### Maximum shift of a host atom and defect formation energy of point defects in crystals that contain arsenic

Here we have calculated the maximum shift of a host atom and defect formation energy for 6 point defects in crystals that contain arsenic, using PBE as the method and CP2K as the program, and collected the results in a table.

```json
[
  {"crystal": "TaAsO5", "crystal structure": "Pnma", "defect": "O vacancy (site 4 of 4), cell of 27 atoms", "max. shift of a host atom (Å)": 2.5, "defect formation energy (eV)": 1.430},
  {"crystal": "CaHfAs2", "crystal structure": "R-3m", "defect": "O interstitial, −0.5% biaxial strain in the (0001) plane, cell of 29 atoms", "max. shift of a host atom (Å)": 0.4, "defect formation energy (eV)": -1.803},
  {"crystal": "Al2SbAs", "crystal structure": "R3m", "defect": "Sb-on-Al antisite (next to 3 As and 1 Sb), cell of 28 atoms", "max. shift of a host atom (Å)": 0.3, "defect formation energy (eV)": 1.724},
  {"crystal": "Sn4As3", "crystal structure": "R-3m", "defect": "Sn interstitial, cell of 29 atoms", "max. shift of a host atom (Å)": 0.3, "defect formation energy (eV)": 1.791},
  {"crystal": "Al3SbAs2", "crystal structure": "P3m1", "defect": "Al interstitial, cell of 25 atoms", "max. shift of a host atom (Å)": 0.1, "defect formation energy (eV)": 2.495},
  {"crystal": "Al2Ga3As3P2", "crystal structure": "R3m", "defect": "Ga-on-P antisite (next to 4 Al), cell of 30 atoms", "max. shift of a host atom (Å)": 0.1, "defect formation energy (eV)": 3.194}
]
```

If we sort the table by defect formation energy, the Ga-on-P antisite in Al2Ga3As3P2 comes out on top with 3.194 eV, and the O interstitial in CaHfAs2 sits at the bottom with -1.803 eV. The maximum shift of a host atom and the defect formation energy generally move in opposite directions here: where the maximum shift of a host atom is larger, the defect formation energy is usually lower. We should not expect the rule to hold for every pair. For the O vacancy in TaAsO5 and the O interstitial in CaHfAs2, the maximum shift of a host atom values are 2.5 Å and 0.4 Å, so the O vacancy in TaAsO5 has the larger one, but the defect formation energy values are 1.430 eV and -1.803 eV, and the defect formation energy of the O vacancy in TaAsO5 is higher.

The defect energies shown are for neutral defects, with atoms exchanged with the pure elements.